Computed band gap and formation energy for crystals of space group P1

Listed below are the band gap and formation energy of 15 crystals of space group P1. All values were calculated with r2SCAN in VASP.

```
crystal,band gap (eV),formation energy (eV/atom)
Sr3CaIn2Pd4,0.0,-0.7215
TaNbSe5,0.3,-0.6085
Si3Ge2SnPb2C4,0.0,0.6124
Sc4AlGa2BN8,1.9,-1.2759
Ge2SnS2O4,2.2,-1.2329
Cu2HgGeS4,0.0,-0.2967
Be4Se3S5,1.0,-0.4767
SiGe,0.0,0.2042
Cd2Ge2Bi2AsP,0.0,0.0335
MgZnCd6Hg2Se10,0.8,-0.7222
Si3GeN4O2,4.9,-1.5779
La9Pd5Pt,0.0,-0.7533
ZrTiSi2N4O2,3.1,-1.9654
Al3Ga2InAs6,1.5,-0.5248
CdHg4Te4Se,0.0,-0.2786
```

In general, the formation energy is lower for crystals whose band gap is larger. Compared with La9Pd5Pt, Be4Se3S5 has the larger band gap (1.0 eV against 0.0 eV), yet its formation energy is higher, at -0.4767 eV/atom against -0.7533 eV/atom. The mean formation energy is -1.6064 eV/atom for the 3 crystals that contain nitrogen and -0.3971 eV/atom for the others.

These results say nothing about whether each crystal can be made, and some of them have only been proposed on paper.